### Density of states near the Fermi level and maximum atomic spin moment of point defects in crystals that contain nickel

We calculated the density of states near the Fermi level and maximum atomic spin moment of 11 point defects in crystals that contain nickel with PBEsol, using SIESTA. The results are listed below. The geometries used here come from earlier relaxations with PBE.

| crystal | crystal structure | defect | DOS within 0.4 eV of the Fermi level (states/eV per atom) | max. spin moment of an atom (μB) |
|---|---|---|---|---|
| Ti4Al11Ni | P4mm | 9.09% Si | 0.5 | 0.0 |
| AlNiCuRu | F-43m | Pd-doped, cell of 32 atoms | 1.1 | 0.5 |
| Ti3NiCu2S8 | R-3m | Cd-doped, cell of 28 atoms | 0.5 | 0.5 |
| TiNiSi2 | P4/mmm | Fe-doped, cell of 32 atoms | 0.5 | 1.0 |
| CoNiCu4 | R-3m | Cu-on-Ni antisite, cell of 24 atoms | 1.0 | 1.5 |
| CoNiRu | P3m1 | 11.1% Au | 1.4 | 1.6 |
| Zn2NiCu | Pmmm | Fe-doped, −2.4% biaxial strain in the (010) plane, cell of 32 atoms | 0.4 | 2.4 |
| FeNi | P4mm | 25% Al | 0.8 | 2.7 |
| Fe3CoNi2 | P4/mmm | 8.33% Ru, +1% biaxial strain in the (001) plane | 1.0 | 2.8 |
| Fe2Ni3PdRu2 | P4mm | 16.7% Ag | 1.2 | 2.9 |
| Li2MnNiO4 | I-4m2 | Ni-on-Mn antisite, cell of 32 atoms | 0.3 | 3.2 |

The maximum atomic spin moment does not follow the density of states near the Fermi level in any clear way here. CoNiRu with 11.1% Au has the highest density of states near the Fermi level in the table, 1.4 states/eV per atom, and the Ni-on-Mn antisite in Li2MnNiO4 has the lowest density of states near the Fermi level, 0.3 states/eV per atom. Averaged over the 3 crystals that contain ruthenium, the density of states near the Fermi level is 1.2 states/eV per atom. For the rest it is 0.6 states/eV per atom.